For 13 crystals that contain arsenic, we calculated the density and mean nearest-neighbour distance. The calculations used PBE+D3(BJ) and were carried out in CP2K.

```
crystal         structure  density (g/cm³)  mean nearest-neighbour distance (Å)
Ca2AsF              P-3m1            3.091                               2.8430
Ga2CdAs2             Cmmm            6.471                               2.6648
Mg2As2O7             C2/m            3.838                               1.7786
AlIn4Sb3As2            Cm            5.302                               2.6412
In5AsP3N               P1            5.221                               2.4234
ZnAlCuAs2            Pmmm            5.325                               2.5519
AlGa3In2Sb2As4         Cm            5.208                               2.5320
GaAlAs2              R-3m            5.508                               2.6330
Sn4As3               R-3m            6.560                               2.8215
In5Sb2As2P            R3m            5.390                               2.6794
Rb6AsP              P-6m2            3.086                               3.4822
Rb4AsF               R-3m            3.457                               3.0371
Sb2As2Te3S3          C2/m            5.664                               2.6573
```

Sorting the crystals by mean nearest-neighbour distance does not sort them by density in any recognisable way. The mean density comes to 5.729 g/cm³ for the 3 crystals that contain gallium. It comes to 4.693 g/cm³ for all the others.